# Table of net spin moment per atom and band gap, crystals of three elements

Set: 9 crystals of three elements. Quantities: net spin moment per atom and band gap. Source: HSE06 calculations in VASP 6.6.1. The crystal structures were relaxed beforehand with PBEsol. Mean atomic mass is a property of the formula, not an output of the calculations.

```
crystal           net moment per atom (μB)  mean atomic mass (u)  band gap (eV)
ScCrO3 (R3c)                          0.00                 28.99           4.62
KNiF3 (I4/mcm)                        0.40                 30.96           5.18
Ti3CrN4 (Pm-3m)                       0.32                 31.45           0.00
Mn3Se2S (C2/m)                        0.00                 59.14           2.41
GdNbS4 (C2/c)                         1.17                 63.07           0.72
MnZnSe2 (Cm)                          0.00                 69.56           2.51
Co2NiPt (P4/mmm)                      1.33                 92.91           0.00
TaCrTe4 (Cmmm)                        0.51                123.89           0.00
GdMg2Pt9 (R-3m)                       0.59                163.47           0.00
```

A higher mean atomic mass usually goes with a smaller band gap in this table. The trend fails for MnZnSe2 against Ti3CrN4. Mean atomic mass: 69.56 u and 31.45 u. Band gap: 2.51 eV and 0.00 eV. The band gap of MnZnSe2 is larger despite the higher mean atomic mass. The mean atomic mass hardly separates KNiF3 (30.96 u) from Ti3CrN4 (31.45 u). The band gap does, at 5.18 eV and 0.00 eV.